## A comparison of films with (11-20) faces that contain oxygen by minimum direct gap, ionisation energy and electron affinity

In the table I have put together the minimum direct gap, ionisation energy and electron affinity of 6 films with (11-20) faces that contain oxygen. I calculated every value myself in VASP 6.6.1 at the r2SCAN level. The atomic positions and cell shapes come from a relaxation that I had done before with PBEsol.

| crystal | crystal structure | film | minimum direct gap (eV) | ionisation energy (eV) | electron affinity (eV) |
|---|---|---|---|---|---|
| AlInCu2O4(11-20) | R-3m | 6.1 Å | 0.564 | 4.617 | 4.1 |
| HfTeO(11-20) | P3m1 | 5.3 Å | 1.472 | 5.480 | 4.2 |
| Sc2TeSeO(11-20) | R3m | 3.7 Å | 1.761 | 5.835 | 4.1 |
| YAlO3(11-20) | – | 8 Å, O at the surface | 4.636 | 6.747 | 2.1 |
| BeO(11-20) | wurtzite | 8.1 Å | 6.793 | 7.702 | 0.9 |
| Y3Al3S2O7(11-20) | – | 8 Å, S at the surface | 3.679 | 7.752 | 4.2 |

Crystals with a larger minimum direct gap mostly have a higher ionisation energy as well, though this is a tendency and not a strict rule. An example that breaks the pattern is YAlO3(11-20) compared with Y3Al3S2O7(11-20). Its minimum direct gap (4.636 eV) is larger than that of Y3Al3S2O7(11-20) (3.679 eV), and still its ionisation energy (6.747 eV) is lower than the 7.752 eV of Y3Al3S2O7(11-20).